The table below lists the Young's modulus, density and transverse speed of sound of 11 crystals of four elements, as calculated with Stillinger-Weber in LAMMPS 22 Jul 2025.

```
crystal      structure  Young's modulus (GPa)  density (g/cm³)  transverse speed of sound (km/s)
ZnHg3Te2S2          Cm                   53.3             7.42                               1.6
CdHg2Te2Se        P3m1                   46.4             7.36                               1.5
ZnHg3SeS3           Pm                   68.0             7.13                               1.9
Cd4HgTeSe4          Cm                   65.5             6.27                               2.0
Cd4HgTe4S         Imm2                   53.4             6.21                               1.8
Cd2HgSeS2           Cm                   81.4             6.08                               2.3
Zn3CdTe2Se2       Cmm2                   74.6             5.59                               2.3
Cd3TeSeS          Imm2                   70.3             5.57                               2.2
ZnCd9Hg2S12         Cm                   93.8             5.27                               2.7
Zn3CdSe3S          R3m                   89.7             5.16                               2.6
Zn4TeSeS2        P-42m                   91.0             4.84                               2.7
```

On the whole, crystals with a higher transverse speed of sound have a lower density. Consider, as a counterexample, Cd2HgSeS2 and Cd3TeSeS. The transverse speed of sound is 2.3 km/s for Cd2HgSeS2 and 2.2 km/s for Cd3TeSeS, whereas the density is 6.08 g/cm³ and 5.57 g/cm³, so the density of Cd2HgSeS2 is higher despite its higher transverse speed of sound. Among these crystals, ZnHg3Te2S2 has the highest density and Zn4TeSeS2 the lowest.